This table holds maximum atomic spin moments for 12 crystals that contain copper. The values come from MS2 calculations in VASP 6.6.1. Geometries were relaxed with PBEsol in a preceding step. The mean atomic mass is not a calculated result but follows from the formula.

| crystal | mean atomic mass (u) | max. spin moment of an atom (μB) |
|---|---|---|
| InCoCuAg (P3m1) | 86.3 | 1.804 |
| CoCuAgPd (P3m1) | 84.2 | 1.981 |
| MnCuPd2 (Heusler) | 82.8 | 3.996 |
| Mn2CoCuSb2 (P-4m2) | 79.3 | 3.826 |
| Co3Cu2Ru (Pmmm) | 67.5 | 1.877 |
| CoCu5 (C2/m) | 62.8 | 1.764 |
| CoCu3 (R-3m) | 62.4 | 1.828 |
| Fe2Co2Ni7Cu (P-4m2) | 58.7 | 2.956 |
| FeCuO2 (C2/m) | 37.8 | 0.926 |
| Mn4NiCuO8 (F-43m) | 33.6 | 2.300 |
| Mn4FeCuO8 (F-43m) | 33.4 | 3.689 |
| MgMn4CuO8 (F-43m) | 31.1 | 1.996 |

No clear trend links maximum atomic spin moment and mean atomic mass across these crystals. Averaged over the 5 crystals that contain manganese, the maximum atomic spin moment is 3.161 μB. The remaining crystals average 1.877 μB.